# Calculated values of band gap, effective hole mass and effective electron mass for crystals that contain sulfur

For 8 crystals that contain sulfur, the band gap, effective hole mass and effective electron mass were calculated with PW91, using GPAW, and are given in the following table. The structures used here are those obtained earlier by relaxation with PBEsol. The mean atomic mass is determined by the formula alone and requires no calculation.

| crystal | structure | band gap (eV) | hole mass (mₑ) | electron mass (mₑ) | mean atomic mass (u) |
|---|---|---|---|---|---|
| Na2Mg2CS | P4mm | 0.7 | 0.96 | 0.181 | 23.11 |
| AlGaCdS4 | I-4 | 2.5 | 0.50 | 0.240 | 48.19 |
| BaTiS3 | P3m1 | 0.8 | 0.99 | 0.855 | 56.28 |
| SrS | rock salt | 2.4 | 0.52 | 0.402 | 59.84 |
| BaZrS3 | P3m1 | 1.3 | 0.93 | 0.803 | 64.95 |
| Mg2Cd2TeSeS2 | Pm | 0.9 | 0.42 | 0.171 | 68.02 |
| Zn2Cd2Se3S | Fmm2 | 0.9 | 0.22 | 0.092 | 78.07 |
| Pb2SeS | P3m1 | 1.2 | 0.26 | 0.281 | 131.36 |

The largest effective electron mass in the table belongs to BaTiS3, with 0.855 mₑ, and the smallest to Zn2Cd2Se3S, with 0.092 mₑ. Crystals with a larger effective electron mass tend to have a larger effective hole mass as well. The tendency does not hold for SrS and Na2Mg2CS. With an effective electron mass of 0.402 mₑ, SrS exceeds Na2Mg2CS (0.181 mₑ), but the effective hole mass of SrS, 0.52 mₑ, is smaller than that of Na2Mg2CS, 0.96 mₑ. Of the crystals listed, 3 contain cadmium. Their mean effective electron mass is 0.168 mₑ, while that of the others is 0.504 mₑ.